Table of change in volume per atom, distance to the site's neighbours and density of states near the Fermi level for point defects in crystals that contain calcium

For this report I calculated the change in volume per atom, distance to the site's neighbours and density of states near the Fermi level of 13 point defects in crystals that contain calcium with PBEsol, using VASP 6.6.1, and the results are collected in the table.

| crystal | crystal structure | defect | change in volume (%) | mean distance to neighbours (Å) | DOS within 0.4 eV of the Fermi level (states/eV per atom) |
|---|---|---|---|---|---|
| Ca2Au2Pb | P4/mbm | Bi-doped, cell of 30 atoms | 0.258 | 3.48 | 0.44 |
| CaPd2Ge2 | I4/mmm | Hf-doped, cell of 25 atoms | −2.499 | 3.23 | 0.53 |
| CaLaCd2 | Heusler | 12.5% Sc | −1.261 | 3.18 | 0.76 |
| Ca2AlCd2As | P-6 | Pb-doped, cell of 36 atoms | 1.257 | 3.09 | 0.27 |
| SrCaMg4 | P6_3mc | 4.17% Cd | −0.874 | 3.06 | 0.69 |
| CaCu5 | P6/mmm | 16.7% Ta | −2.198 | 3.01 | 0.46 |
| CaGa | Cmcm | 8.33% Sn | 2.079 | 2.79 | 0.52 |
| CaHfCu7Hg3 | Pm | 7.14% Ag | 1.896 | 2.75 | 0.46 |
| CaTi2S4 | P2/m | 25% Pb | 7.473 | 2.74 | 0.41 |
| CaCuO2 | P4/mmm | Na-doped, cell of 32 atoms | −0.487 | 2.55 | 0.23 |
| CaHfNi10 | P6/mmm | 10% Cd | 6.314 | 2.54 | 1.00 |
| CaNi2 | cubic Laves | 6.25% Mn | 1.361 | 2.48 | 0.77 |
| CaPbH4 | Pmn2_1 | La-doped, cell of 24 atoms | 2.062 | 2.42 | 0.12 |

I could not find any clear relation between the change in volume per atom and the density of states near the Fermi level in this table. The density of states near the Fermi level ranges from 0.12 states/eV per atom for La-doped CaPbH4 to 1.00 states/eV per atom for CaHfNi10 with 10% Cd.